# Crystals of two elements: electronic permittivity, maximum zone-centre phonon frequency without LO shift and formation energy

For 6 crystals of two elements, electronic permittivity, maximum zone-centre phonon frequency without LO shift and formation energy were calculated with Quantum ESPRESSO at the PBEsol level, and the results are collected below.

```
crystal  structure  electronic relative permittivity  max. phonon at Γ, no LO shift (cm⁻¹)  formation energy (eV/atom)
SiO2            P1                             2.059                               1179.45                       -2.84
TiO2      P4_12_12                             3.207                                998.15                       -3.04
GeO2      I4_1/amd                             4.058                                795.97                       -1.67
Ga2O3         R-3c                             4.392                                672.76                       -1.93
BeS       wurtzite                             5.401                                610.84                       -1.11
NaI      rock salt                             3.478                                118.29                       -1.42
```

In general, the maximum zone-centre phonon frequency without LO shift is lower where the formation energy is higher, with some exceptions. The trend does not hold for SiO2 and TiO2. Although SiO2 has the higher formation energy (-2.84 eV/atom against -3.04 eV/atom), its maximum zone-centre phonon frequency without LO shift is higher: 1179.45 cm⁻¹ against 998.15 cm⁻¹. Among these crystals, BeS has the highest formation energy (-1.11 eV/atom) and TiO2 the lowest (-3.04 eV/atom).